This table contains 17 crystals that contain potassium. Their heat capacity at 300 K, bulk modulus and shear modulus were computed with PET-OMAD-S in UPET.

| crystal | structure | isobaric heat capacity at 300 K (J/(K·mol of atoms)) | bulk modulus (GPa) | shear modulus (GPa) |
|---|---|---|---|---|
| K2MgZnF6 | Fm-3m | 22.63 | 74.3 | 39.8 |
| KW3 | Fm-3m | 24.37 | 172.7 | 37.2 |
| KSbO3 | R-3 | 20.05 | 67.8 | 32.2 |
| K4Mg4SbP3 | I4mm | 23.98 | 27.0 | 17.7 |
| KCu4S3 | P4/mmm | 24.65 | 50.0 | 17.4 |
| K4Li4TeS3 | I4mm | 23.72 | 25.0 | 15.8 |
| CsK3F4 | Pm-3m | 25.16 | 28.1 | 14.2 |
| KZnSb | P4/nmm | 25.37 | 24.0 | 14.2 |
| KCdSb | P4/nmm | 25.46 | 22.8 | 12.8 |
| K2HCl | P4/mmm | 22.76 | 16.0 | 10.0 |
| K4Br3Cl | Pm-3m | 26.08 | 15.8 | 8.3 |
| K8Te3Se | Pm-3m | 25.19 | 14.8 | 7.3 |
| K4CdAs2 | R-3m | 25.32 | 14.9 | 7.2 |
| KNaSe | half-Heusler | 25.54 | 20.2 | 6.9 |
| K4ZnAs2 | R-3m | 25.03 | 15.4 | 6.3 |
| K3Bi | P6_3/mmc | 25.58 | 10.5 | 6.2 |
| Rb3KI4 | Pm-3m | 26.72 | 10.5 | 4.9 |

As a rule, crystals whose heat capacity at 300 K is higher have a lower shear modulus. The tendency is not followed by KCdSb and K4ZnAs2. Although the heat capacity at 300 K of KCdSb is higher (25.46 J/(K·mol of atoms) against 25.03 J/(K·mol of atoms)), its shear modulus is higher than that of K4ZnAs2 (12.8 GPa against 6.3 GPa). K2MgZnF6 and K2HCl have nearly the same heat capacity at 300 K (22.63 J/(K·mol of atoms) and 22.76 J/(K·mol of atoms)), but clearly different values of shear modulus (39.8 GPa and 10.0 GPa).